Calculated mean nearest-neighbour distance, density and band gap for crystals of space group P-4m2

None of the numbers in this table were measured. They are the mean nearest-neighbour distance, density and band gap of 11 crystals of space group P-4m2, computed with PBE+D4 in CP2K. Unlike the other columns, the mean atomic mass requires no calculation of the crystal. The formula alone fixes it.

```
crystal,mean nearest-neighbour distance (Å),density (g/cm³),band gap (eV),mean atomic mass (u)
HgCdTe2,2.841,6.7,0.0,142
Ga4BiSb3,2.677,5.9,0.0,107
In2PN,2.312,5.6,0.0,69
Ga2SbAs,2.546,5.4,0.0,84
GaInAs2,2.528,5.4,0.0,84
Cd2SeS,2.586,5.1,0.7,84
Zn2TeS,2.443,5.1,0.9,73
Ga2PN,2.108,4.9,0.0,46
GaAlN2,1.907,4.7,2.9,31
GaInP2,2.424,4.5,0.9,62
MgZnO2,1.992,4.1,1.8,30
```

The mean nearest-neighbour distance and the mean atomic mass are broadly linked, in that crystals with a larger mean nearest-neighbour distance mostly show a higher mean atomic mass. Compare GaInP2 and In2PN: the mean nearest-neighbour distance is larger for GaInP2 (2.424 Å, against 2.312 Å), while the mean atomic mass is lower (62 u, against 69 u).